Comparing density, band gap, volume per atom and formation energy across crystals of two elements

Below are 11 crystals of two elements. Their density, band gap, volume per atom and formation energy come from calculations with revPBE+D3(BJ), run in VASP.

| crystal | density (g/cm³) | band gap (eV) | volume per atom (Å³) | formation energy (eV/atom) |
|---|---|---|---|---|
| Ge3Pb (P3m1) | 6.4 | 0.00 | 27.6 | 0.2414 |
| CdSe (rock salt) | 7.1 | 0.00 | 22.4 | -0.5096 |
| HgO (rock salt) | 12.3 | 0.00 | 14.7 | -0.1604 |
| Ge3Sn (P3m1) | 5.4 | 0.00 | 26.0 | 0.0490 |
| SiGe3 (P3m1) | 4.6 | 0.31 | 22.1 | 0.0303 |
| HgO (Pnma) | 10.6 | 1.11 | 17.0 | -0.2752 |
| HgO (P3_121) | 10.6 | 1.18 | 17.0 | -0.2741 |
| HgO (P3_221) | 10.6 | 1.18 | 17.0 | -0.2741 |
| GeO2 (P6_3/mmc) | 2.6 | 2.18 | 22.1 | -1.2744 |
| PbI2 (R-3m) | 6.2 | 2.27 | 41.3 | -0.9756 |
| NaF (rock salt) | 2.8 | 6.51 | 12.6 | -2.7964 |

The band gap and the formation energy tend to move in opposite directions. A crystal with a larger band gap usually has a lower formation energy. SiGe3 and CdSe go against this tendency. SiGe3 has the larger band gap of the two (0.31 eV and 0.00 eV), but its formation energy of 0.0303 eV/atom is higher than that of CdSe, which is -0.5096 eV/atom.